In the table, 7 crystals that contain nitrogen are listed together with their band gap and electronic permittivity, obtained from r2SCAN+D3(BJ) calculations performed in the unnamed plane-wave code. Prior to these calculations, the structures had been relaxed using PBE.

| crystal | structure | band gap (eV) | electronic relative permittivity |
|---|---|---|---|
| YAlGa2N4 | Pm | 2.05 | 5.689 |
| Sc2InN3 | C2/m | 1.87 | 8.368 |
| Sc2AlN3 | C2/m | 0.92 | 7.941 |
| AlGa2N3 | R3 | 2.87 | 5.061 |
| ScAlGa2N4 | Pm | 3.06 | 5.468 |
| Sc4AlInN6 | C2 | 1.48 | 8.055 |
| Sc2AlInN4 | Cm | 1.72 | 7.776 |

- An inverse relation between electronic permittivity and band gap is observed: a higher electronic permittivity mostly goes with a smaller band gap.
- Compare Sc2InN3 and Sc2AlN3: the electronic permittivity is higher for Sc2InN3 (8.368 against 7.941), whereas the band gap of Sc2InN3 is larger (1.87 eV against 0.92 eV). This does not follow the tendency.
- The lowest electronic permittivity was calculated for AlGa2N3, 5.061, whereas Sc2InN3 reaches the highest electronic permittivity in the set, 8.368.